For 12 point defects in crystals that contain niobium, the table gives distance to the site's neighbours and change in volume per atom. The values come from PBE calculations that I run in GPAW 26.7.0.

| crystal | crystal structure | defect | mean distance to neighbours (Å) | change in volume (%) |
|---|---|---|---|---|
| NbGa3 | I4/mmm | 20% Mo | 2.83 | -0.8 |
| TiTaNbC3 | P3m1 | Mo-doped, cell of 24 atoms | 2.22 | -0.7 |
| TaNb3C2 | P3m1 | O-doped, cell of 24 atoms | 2.23 | -0.4 |
| NbN | WC type | 12.5% C, −0.5% biaxial strain in the (0001) plane | 2.22 | -0.1 |
| TaNbAl6 | P4/mmm | 16.7% Zn | 2.82 | -0.1 |
| Nb2AsP | Pc | Ta-doped, cell of 32 atoms | 2.59 | 0.0 |
| Nb2AlC | P6_3/mmc | Zn-doped, cell of 32 atoms | 2.99 | 0.0 |
| Nb3Pb | Pm-3n | Bi-doped, cell of 32 atoms | 3.00 | 0.0 |
| HfNbIr2O8 | C2/m | 12.5% N | 2.02 | 0.8 |
| TaNb3P4 | Cm | Hf-doped, cell of 24 atoms | 2.59 | 1.1 |
| Nb2C | CdI2 type | 11.1% S | 2.34 | 2.5 |
| NbSiC2 | P3m1 | P-doped, cell of 36 atoms | 2.25 | 2.9 |

Sorting by change in volume per atom does not bring the distance to the site's neighbours into any clear order in this set. The distance to the site's neighbours is largest for Bi-doped Nb3Pb, at 3.00 Å, and smallest for HfNbIr2O8 with 12.5% N, at 2.02 Å.